**Results for point defects in crystals that contain iron: defect formation energy and density of states near the Fermi level**

The following table holds results for 14 point defects in crystals that contain iron, namely their defect formation energy and density of states near the Fermi level. These were computed with PBEsol in VASP 6.6.1.

```
crystal     crystal structure                                                                               defect  defect formation energy (eV)  DOS within 0.4 eV of the Fermi level (states/eV per atom)
FePdSi4                  R-3m                                                  Pd-on-Fe antisite, cell of 24 atoms                           0.7                                                      0.321
Mn2FeSi               Heusler                                                         Si vacancy, cell of 31 atoms                           4.2                                                      1.042
Zr2Fe                  I4/mcm                                                    Fe interstitial, cell of 25 atoms                           0.7                                                      1.036
FeNi4Pd2Pt               Pmm2  Ni vacancy (site 2 of 4), −0.5% biaxial strain in the (010) plane, cell of 31 atoms                           1.5                                                      1.126
AlFe3              Cu3Au type                                                  Fe-on-Al antisite, cell of 32 atoms                           1.0                                                      0.876
ThFe2Si2               I4/mmm                                                    Fe interstitial, cell of 26 atoms                           2.2                                                      0.718
BaAl9Fe2               P6/mmm                                                    Al interstitial, cell of 25 atoms                           1.4                                                      0.436
FeNiB2                  I-4m2                                            B vacancy (site 2 of 2), cell of 31 atoms                           1.0                                                      0.501
CrFeB4                  P-6m2                                                  Cr-on-Fe antisite, cell of 24 atoms                           0.1                                                      0.455
FeNi                     Fmmm                                 Ni vacancy (next to 7 Fe and 5 Ni), cell of 31 atoms                           1.9                                                      0.991
Fe3Sn                   Fm-3m                                                  Fe-on-Sn antisite, cell of 32 atoms                          −0.2                                                      0.881
FeNi6Pt                P4/mmm                          Fe-on-Ni antisite (next to 8 Ni and 4 Pt), cell of 32 atoms                          −0.2                                                      1.151
Fe2B                   I4/mcm                                                   Fe-on-B antisite, cell of 24 atoms                           1.6                                                      1.002
VAlFe2                Heusler                                                   V-on-Al antisite, cell of 32 atoms                           1.1                                                      0.868
```

- The values in the table do not show any clear tendency linking the density of states near the Fermi level with the defect formation energy.
- The density of states near the Fermi level ranges from 0.321 states/eV per atom for the Pd-on-Fe antisite in FePdSi4 to 1.151 states/eV per atom for the Fe-on-Ni antisite in FeNi6Pt.
- Although the Si vacancy in Mn2FeSi and the Fe interstitial in Zr2Fe are close in density of states near the Fermi level (1.042 states/eV per atom and 1.036 states/eV per atom), their defect formation energy is clearly not the same, at 4.2 eV for the Si vacancy in Mn2FeSi and 0.7 eV for the Fe interstitial in Zr2Fe.

Defect energies in this workflow are for neutral defects, where atoms are exchanged with the pure elements.